Below are 12 point defects in crystals that contain molybdenum with their change in volume per atom and substitution energy, all calculated with LDA using CP2K.

```
crystal      crystal structure                      defect  change in volume (%)  substitution energy (eV)
RbMo3Te3                P6_3/m  Cs-doped, cell of 28 atoms                 1.757                     -0.09
MoSnSe2S2                 P3m1  Sb-doped, cell of 24 atoms                 3.635                      0.31
Mo3Sb7                   Im-3m  Pb-doped, cell of 40 atoms                 0.320                      0.89
MoSnSe4                  P-6m2  As-doped, cell of 24 atoms                -1.977                      0.90
MoTeSe                   P-6m2   P-doped, cell of 24 atoms                -1.783                      0.96
TiMoTe2S2                P-6m2   N-doped, cell of 24 atoms                -2.106                      1.52
TiMo3Te5Se3               P3m1  Bi-doped, cell of 36 atoms                 1.316                      1.77
TiMoS4                   P-6m2  As-doped, cell of 24 atoms                -0.326                      1.94
TiMoSeS3                  P3m1  Sb-doped, cell of 24 atoms                 3.684                      2.20
TiMoSe2S2                 P3m1   P-doped, cell of 24 atoms                -0.298                      2.27
MoSeS                    P-3m1  Sb-doped, cell of 36 atoms                 1.224                      2.52
MoP                    WC type   K-doped, cell of 36 atoms                 2.529                      5.10
```

Across this table, substitution energy and change in volume per atom vary without a clear connection. Neutral defects only, with energies for exchange of atoms with the pure elements.